Listed here are 8 zinc-doped crystals with their change in volume per atom, distance to the site's neighbours and substitution energy, all calculated at the PBE level using Quantum ESPRESSO.

| crystal | crystal structure | defect | change in volume (%) | mean distance to neighbours (Å) | substitution energy (eV) |
|---|---|---|---|---|---|
| GaAgSe2 | I-42d | Zn-doped, cell of 32 atoms | 0.337 | 2.552 | 0.06 |
| Ru | fcc | Zn-doped, cell of 27 atoms | 0.183 | 2.741 | 0.01 |
| AlCuRu | half-Heusler | Zn-doped, cell of 24 atoms | 0.025 | 2.452 | 0.94 |
| AlRh | CsCl type | Zn-doped, cell of 32 atoms | 0.013 | 2.626 | 0.83 |
| Ag | fcc | Zn-doped, cell of 27 atoms | -0.674 | 2.903 | -0.27 |
| In | fcc | Zn-doped, cell of 27 atoms | -1.190 | 3.309 | 0.41 |
| CdAl2O4 | spinel | Zn-doped, cell of 56 atoms | -1.230 | 2.001 | -1.21 |
| Al3InN4 | P3m1 | Zn-doped, cell of 32 atoms | -2.087 | 2.016 | 0.28 |

The substitution energy and the change in volume per atom do not appear to be related here in any clear way. Of these crystals, Zn-doped AlCuRu has the highest substitution energy, at 0.94 eV, whilst Zn-doped CdAl2O4 has the lowest substitution energy, at -1.21 eV.

Each defect is neutral, and its energy assumes atoms are exchanged with the pure elements.